Below are minimum direct gap, mean nearest-neighbour distance and ionisation energy for 8 films with (010) faces that contain selenium. Every value is a calculated result. The calculations used PBE and were run in VASP 6.6.1.

| crystal | crystal structure | film | minimum direct gap (eV) | mean nearest-neighbour distance (Å) | ionisation energy (eV) |
|---|---|---|---|---|---|
| AlAgSeS(010) | Cc | 4.2 Å | 2.97 | 2.342 | 6.20 |
| BeCd2Se2S(010) | Imm2 | 18.4 Å | 1.22 | 2.352 | 5.40 |
| Zn2CdSe3(010) | Imm2 | 12.5 Å | 1.36 | 2.483 | 5.72 |
| Mg4Te3Se(010) | Cm | 4.5 Å | 2.94 | 2.635 | 5.99 |
| Sn2Sb2Se5(010) | Cm | 5.9 Å | 1.17 | 2.656 | 4.80 |
| Sb4Te3Se3(010) | C2/m | 6.2 Å | 0.23 | 2.699 | 4.83 |
| CsRbAu2Se2(010) | Amm2 | 10.8 Å | 1.53 | 2.816 | 4.03 |
| Pb5Se4S(010) | Immm | 12.4 Å | 1.07 | 2.869 | 4.52 |

Of all crystals in the table, Pb5Se4S(010) has the largest mean nearest-neighbour distance, with 2.869 Å. AlAgSeS(010) has the smallest, with 2.342 Å. Sorting by mean nearest-neighbour distance gives a rough picture of the ionisation energy. Crystals with a larger mean nearest-neighbour distance mostly have a lower ionisation energy. Mg4Te3Se(010) and BeCd2Se2S(010) are an example of an exception. Although the mean nearest-neighbour distance of Mg4Te3Se(010) is larger, at 2.635 Å against 2.352 Å, its ionisation energy is higher, at 5.99 eV against 5.40 eV.